Each row holds one of 17 crystals of space group Cm that contain nickel, together with its transverse speed of sound, density and maximum zone-centre phonon frequency without LO shift. The values come from MACE-MPA-0 calculations run in MACE.

```
crystal     transverse speed of sound (km/s)  density (g/cm³)  max. phonon at Γ, no LO shift (cm⁻¹)
Al5NiCu4                               3.510            5.405                                   378
Ni7PdSi8                               3.374            6.199                                   370
MnFe4Ni11                              3.331            8.489                                   256
Ni7PtSi8                               3.207            6.878                                   383
Co2NiCu                                3.174            8.901                                   263
Al4Ni3                                 3.148            5.159                                   347
NiPtRu2                                3.053           13.771                                   198
CoNi2PdSi8                             2.797            5.018                                   342
CoNiCu                                 2.790            8.914                                   262
Al5CoNi                                2.672            4.334                                   383
CoNiPd2                                2.588           10.265                                   230
NiCu4Ag                                2.227            9.068                                   226
Ga2Ni3Sn2                              2.191            7.963                                   236
Ni3Sn3Bi                               2.084            9.204                                   207
Ni3Sn2Bi2                              1.819            9.912                                   192
Ni3Ag2Sn2                              1.694            8.676                                   215
In2Ni3Au2                              1.427           11.120                                   200
```

As a tendency, transverse speed of sound and maximum zone-centre phonon frequency without LO shift rise together. Entries with a higher transverse speed of sound generally show a higher maximum zone-centre phonon frequency without LO shift. For MnFe4Ni11 and Al5CoNi the tendency is reversed: transverse speed of sound 3.331 km/s against 2.672 km/s, maximum zone-centre phonon frequency without LO shift 256 cm⁻¹ against 383 cm⁻¹, so MnFe4Ni11 has the higher transverse speed of sound but the lower maximum zone-centre phonon frequency without LO shift. A mean transverse speed of sound of 1.947 km/s is found for the 4 crystals that contain tin, and one of 2.869 km/s for all others.